### Computed mean nearest-neighbour distance and work function of films that contain bismuth

For 7 films that contain bismuth, the mean nearest-neighbour distance and work function given below were calculated with PBE using VASP.

| crystal | crystal structure | film | mean nearest-neighbour distance (Å) | work function (eV) |
|---|---|---|---|---|
| BiSb3Te3Se3(010) | Cm | 6.3 Å | 2.7211 | 4.72 |
| Bi4Te3(11-20) | R-3m | 11.1 Å | 3.0278 | 4.24 |
| Lu2BiAs(001) | – | 12 Å, As at the surface | 2.8997 | 3.72 |
| PdBi2(001) | C2/m | 11.2 Å | 2.8367 | 4.11 |
| Bi2Sb3(11-20) | – | 11 Å, Bi at the surface | 2.9205 | 4.00 |
| LaBi(001) | – | 10 Å, La at the surface | 3.2769 | 3.60 |
| PbBi(001) | – | 13 Å, Pb at the surface | 3.1651 | 3.72 |

The work function ranges from 3.60 eV for LaBi(001) to 4.72 eV for BiSb3Te3Se3(010). The work function and the mean nearest-neighbour distance tend to move in opposite directions: a larger work function usually means a smaller mean nearest-neighbour distance. Bi4Te3(11-20) and Lu2BiAs(001) go against this tendency: Bi4Te3(11-20) has the larger work function (4.24 eV against 3.72 eV), yet its mean nearest-neighbour distance, 3.0278 Å, is larger than that of Lu2BiAs(001), 2.8997 Å.